# Computed work function and mean nearest-neighbour distance for films with (10-11) faces

Calculations with r2SCAN in VASP supply the work function and mean nearest-neighbour distance of 17 films with (10-11) faces, which the following table sets side by side.

| crystal | crystal structure | film | work function (eV) | mean nearest-neighbour distance (Å) |
|---|---|---|---|---|
| BaSi2(10-11) | P6/mmm | 11.6 Å | 3.0 | 2.7015 |
| CdIr4(10-11) | R-3m | 9.5 Å | 4.8 | 2.6509 |
| LaAu2(10-11) | P6/mmm | 8.1 Å | 3.3 | 2.8699 |
| Sc(10-11) | hcp | 5.0 Å | 3.3 | 3.0559 |
| Ba2N(10-11) | R-3m | 10.1 Å | 2.0 | 2.6467 |
| MoB2(10-11) | P6/mmm | 4.1 Å | 4.9 | 1.8417 |
| Hf2SeN2(10-11) | P-3m1 | 8.4 Å | 3.2 | 2.1877 |
| B(10-11) | R-3m | 12.0 Å | 4.7 | 1.7026 |
| AlAg4(10-11) | R-3m | 7.5 Å | 4.2 | 2.7355 |
| HfVB4(10-11) | – | 8 Å, Hf at the surface | 3.7 | 1.8861 |
| Y2C(10-11) | R-3m | 6.1 Å | 2.9 | 2.3562 |
| Ag(10-11) | R-3m | 7.4 Å | 4.4 | 2.8551 |
| TiVB4(10-11) | – | 8 Å, Ti at the surface | 4.4 | 1.8785 |
| TaVB4(10-11) | – | 8 Å, Ta at the surface | 4.3 | 1.8757 |
| Al(10-11) | R-3m | 17.5 Å | 4.2 | 2.5969 |
| GeSb2Te2Se2(10-11) | R-3m | 3.5 Å | 4.9 | 2.7647 |
| RhPb(10-11) | P6/mmm | 12.1 Å | 4.2 | 2.6654 |

The mean nearest-neighbour distance barely separates Ba2N(10-11) (2.6467 Å) from RhPb(10-11) (2.6654 Å). The work function does, with 2.0 eV against 4.2 eV. The mean nearest-neighbour distance and the work function show no clear relation in this table.